Calculations with r2SCAN in the unnamed plane-wave code gave the mean nearest-neighbour distance, basal-plane phonon-limited resistivity at 300 K, Drude plasma energy and c-axis product of resistivity and mean free path of the 6 crystals of space group R32 listed here.

```
crystal  mean nearest-neighbour distance (Å)  basal-plane phonon-limited resistivity at 300 K (μΩ cm)  Drude plasma energy (eV)  c-axis product of resistivity and mean free path (×10⁻¹⁶ Ω m²)
TaAl5                                   2.74                                                       13                     3.960                                                            22.1
Al5W                                    2.71                                                       18                     4.393                                                            18.1
VMo2N3                                  2.12                                                       17                     6.037                                                             6.0
VW2N3                                   2.13                                                       19                     6.261                                                             6.1
InAg5                                   2.92                                                        5                     7.248                                                            11.5
InCu5                                   2.59                                                        5                     8.002                                                             7.6
```

At 2.92 Å, InAg5 showed the largest mean nearest-neighbour distance of the table. VMo2N3 showed the smallest mean nearest-neighbour distance, at 2.12 Å. A larger mean nearest-neighbour distance generally went together with a larger c-axis product of resistivity and mean free path. One exception was InAg5: its mean nearest-neighbour distance was larger than that of TaAl5 (2.92 Å against 2.74 Å), yet its c-axis product of resistivity and mean free path was smaller (11.5 ×10⁻¹⁶ Ω m² against 22.1 ×10⁻¹⁶ Ω m²).